**Computed elastic constant C33, lattice parameter a, elastic constant C12 and formation energy for a set of crystals of space group P6_3/mmc that contain carbon**

In this example we consider 7 crystals of space group P6_3/mmc that contain carbon. For each of them the elastic constant C33, lattice parameter a, elastic constant C12 and formation energy were calculated at the r2SCAN level using the unnamed code, and the results are collected in the following table.

| crystal | C33 (GPa) | a (Å) | C12 (GPa) | formation energy (eV/atom) |
|---|---|---|---|---|
| V4SiC3 | 416.6 | 2.9261 | 158.26 | -0.610 |
| Zr2RuC | 336.7 | 3.2579 | 94.46 | -0.588 |
| Al2GeC | 331.7 | 3.0841 | 95.54 | -0.056 |
| Ti3AlC2 | 319.8 | 3.0691 | 80.09 | -0.929 |
| Hf3AlC2 | 301.0 | 3.2814 | 78.87 | -0.936 |
| Nb2GaC | 293.5 | 3.1400 | 94.79 | -0.636 |
| Zr2HfC | 224.7 | 3.2848 | 81.72 | -0.531 |

The elastic constant C33 ranges from 224.7 GPa for Zr2HfC to 416.6 GPa for V4SiC3. In most cases, a crystal whose elastic constant C33 is higher has a lattice parameter a that is smaller. Not every crystal fits this picture. For Zr2RuC the elastic constant C33 is 336.7 GPa, which is higher than the 319.8 GPa of Ti3AlC2, but for Ti3AlC2 the lattice parameter a is 3.0691 Å, and that of Zr2RuC, 3.2579 Å, is larger.